**Calculated mean nearest-neighbour distance and minimum direct gap of crystals of three elements**

With r2SCAN in the unnamed code, the mean nearest-neighbour distance and minimum direct gap were calculated for 10 crystals of three elements. The table collects the results. Unlike the other columns, the mean atomic mass was not calculated but taken from the formula.

| crystal | structure | mean atomic mass (u) | mean nearest-neighbour distance (Å) | minimum direct gap (eV) |
|---|---|---|---|---|
| ScPO4 | I4_1/amd | 23 | 1.6410 | 5.4 |
| AlAsO4 | I-4 | 28 | 1.6862 | 5.4 |
| Al2CoO4 | spinel | 25 | 1.9190 | 2.3 |
| LaNbO4 | P2/c | 49 | 1.9944 | 4.1 |
| BaSb2O6 | P-31m | 53 | 2.0773 | 3.9 |
| AlGa6N7 | C2/m | 39 | 2.0775 | 1.8 |
| Zn2CdSe3 | P6_3mc | 80 | 2.4843 | 1.4 |
| Al3Sb2P | P3m1 | 59 | 2.5298 | 0.5 |
| Cd4HgSe5 | Imm2 | 105 | 2.6574 | 0.6 |
| BaNaP | P-62m | 64 | 3.1259 | 1.3 |

Crystals with a larger minimum direct gap mostly have a smaller mean nearest-neighbour distance, though not every pair follows this. For BaNaP and Al3Sb2P the tendency is reversed: minimum direct gap 1.3 eV against 0.5 eV, mean nearest-neighbour distance 3.1259 Å against 2.5298 Å, so BaNaP has the larger minimum direct gap but the larger mean nearest-neighbour distance. The largest mean nearest-neighbour distance in the table belongs to BaNaP, at 3.1259 Å, and the smallest to ScPO4, at 1.6410 Å.